Transverse speed of sound, Poisson's ratio and volume per atom of crystals that contain gallium

Calculations with PET-MAD-S 1.6 in UPET 0.3.1 gave the transverse speed of sound, Poisson's ratio and volume per atom of 13 crystals that contain gallium shown in the table. The column for mean atomic mass is computed from the formula alone. Not all of these crystals are necessarily makeable. The calculations do not address this, and some crystals exist only on paper.

\begin{tabular}{lrrrrr}
\hline
crystal & structure & mean atomic mass (u) & transverse speed of sound (km/s) & Poisson's ratio & volume per atom (Å³) \\
\hline
Y6AlGaC2 & Fm-3m & 65.42 & 3.7 & 0.1998 & 23.028 \\
AlGaInAsP2 & Pmm2 & 58.07 & 3.0 & 0.2636 & 22.895 \\
Ga5AsN4 & Cm & 47.96 & 3.8 & 0.2590 & 13.096 \\
Y6AlGaCd2S14 & P3 & 54.33 & 2.8 & 0.2512 & 21.336 \\
Al3GaSb2As2 & Cmm2 & 68.00 & 2.8 & 0.2591 & 26.029 \\
Ga2In4Sb3As2P & C2 & 95.40 & 2.2 & 0.2756 & 28.900 \\
GaIn3Sb2As2 & Pmm2 & 100.94 & 2.1 & 0.2882 & 30.062 \\
ScAlGaN3 & I4mm & 30.61 & 5.5 & 0.2104 & 9.729 \\
Ga3SbAsP & Cm & 72.80 & 2.8 & 0.2385 & 23.723 \\
Y3ScGaInN6 & Cm & 48.35 & 2.9 & 0.3545 & 13.034 \\
GaIn2As2P & P3m1 & 80.03 & 2.4 & 0.2837 & 25.647 \\
ScAl2GaN4 & R3m & 28.08 & 5.6 & 0.2270 & 9.293 \\
GaIn3Sb2As2 & Fmm2 & 100.94 & 2.1 & 0.2869 & 30.017 \\
\hline
\end{tabular}

Crystals with a higher Poisson's ratio tend to have a lower transverse speed of sound. Y3ScGaInN6 departs from the tendency relative to Ga2In4Sb3As2P: Poisson's ratio 0.3545 against 0.2756, transverse speed of sound 2.9 km/s against 2.2 km/s. Its transverse speed of sound is thus higher although its Poisson's ratio is higher. Mean Poisson's ratio: 0.2921 for the 6 crystals that contain indium, 0.2350 for the rest.